# Table of band gap and formation energy for crystals of space group Cm

For 14 crystals of space group Cm, the band gap and formation energy were calculated with PBEsol using VASP, and the results are collected in the table below.

```json
[
  {"crystal": "B4C", "band gap (eV)": 2.82, "formation energy (eV/atom)": -0.11},
  {"crystal": "Ta2NbPO10", "band gap (eV)": 2.17, "formation energy (eV/atom)": -2.61},
  {"crystal": "WGeO5", "band gap (eV)": 2.12, "formation energy (eV/atom)": -1.85},
  {"crystal": "CuAg2SeC3S2N3", "band gap (eV)": 1.92, "formation energy (eV/atom)": 0.26},
  {"crystal": "Sc4InBN6", "band gap (eV)": 1.18, "formation energy (eV/atom)": -1.22},
  {"crystal": "Al5Ga3As4P4", "band gap (eV)": 0.38, "formation energy (eV/atom)": -0.23},
  {"crystal": "Hf5Cr2WN8", "band gap (eV)": 0.00, "formation energy (eV/atom)": -1.19},
  {"crystal": "AlIn4As3N2", "band gap (eV)": 0.00, "formation energy (eV/atom)": -0.02},
  {"crystal": "Nb3Co6AgW3", "band gap (eV)": 0.00, "formation energy (eV/atom)": 0.01},
  {"crystal": "Hf2CoPt3Si4", "band gap (eV)": 0.00, "formation energy (eV/atom)": -0.81},
  {"crystal": "ZrTa3Si8", "band gap (eV)": 0.00, "formation energy (eV/atom)": -0.45},
  {"crystal": "NiPd2Ir5Si8", "band gap (eV)": 0.00, "formation energy (eV/atom)": -0.74},
  {"crystal": "Al5Ni2CuPtIr", "band gap (eV)": 0.00, "formation energy (eV/atom)": -0.63},
  {"crystal": "Ta3Si3C5", "band gap (eV)": 0.00, "formation energy (eV/atom)": 0.05}
]
```

Of the crystals listed, CuAg2SeC3S2N3 has the highest formation energy (0.26 eV/atom) and Ta2NbPO10 the lowest (−2.61 eV/atom). In this table, the band gap and the formation energy show no clear relationship. The mean formation energy is 0.07 eV/atom among the 3 crystals that contain carbon and −0.89 eV/atom among the rest.